## How films that contain beryllium differ in ionisation energy, electron affinity, surface energy and band gap

Here are 13 films that contain beryllium, with their ionisation energy, electron affinity, surface energy and band gap as calculated with PBE using Quantum ESPRESSO.

```
crystal             crystal structure    film  ionisation energy (eV)  electron affinity (eV)  surface energy (J/m²)  band gap (eV)
BeO(100)                     P4_2/mnm  11.6 Å                    6.88                     1.2                   0.82           5.70
MgBe3O4(010)                       Cm   5.7 Å                    6.03                     2.0                   0.82           4.08
BeSiN2(110)                     I-42d   8.6 Å                    6.18                     3.5                   2.40           2.67
ZnBe3O4(010)                     Amm2  17.0 Å                    6.54                     4.0                   1.09           2.51
ZnBeSe2(110)                    I-42d   9.7 Å                    5.85                     3.4                   0.39           2.49
ZnBeO2(11-20)                    P3m1   8.9 Å                    5.95                     3.5                   0.44           2.41
BeS(110)                  zinc blende   5.2 Å                    6.51                     4.3                   0.67           2.21
BeTe(11-20)                  wurtzite  16.0 Å                    5.21                     3.0                   0.37           2.17
Zn4BeSe5(100)                   I-4m2   7.9 Å                    5.69                     3.7                   0.32           2.00
Mg2BeCd2Te5(11-20)                R3m   9.0 Å                    5.53                     3.6                   0.19           1.93
Zn2BeHg2Te5(11-20)                R3m   4.4 Å                    5.35                     3.6                   0.10           1.77
CaBe2CS(11-20)                   P3m1   3.4 Å                    2.86                     1.7                   0.54           1.11
K4BeAsP(11-20)                    R3m   8.5 Å                    2.72                     2.5                   0.32           0.22
```

Looking at band gap alone, BeO(100) leads with 5.70 eV, and K4BeAsP(11-20) trails with 0.22 eV. By and large, the higher the ionisation energy, the larger the band gap. The tendency has exceptions, among them ZnBe3O4(010) and MgBe3O4(010). Although the ionisation energy of ZnBe3O4(010) is higher, at 6.54 eV against 6.03 eV, its band gap is smaller: 2.51 eV against 4.08 eV. The comparison of BeS(110) with ZnBeSe2(110) runs against the trend as well. Although BeS(110) has the higher ionisation energy (6.51 eV versus 5.85 eV), the band gap of BeS(110), at 2.21 eV, is smaller than the 2.49 eV found for ZnBeSe2(110). Among the 4 crystals that contain oxygen, the mean band gap is 3.67 eV. For all the others it is 1.84 eV.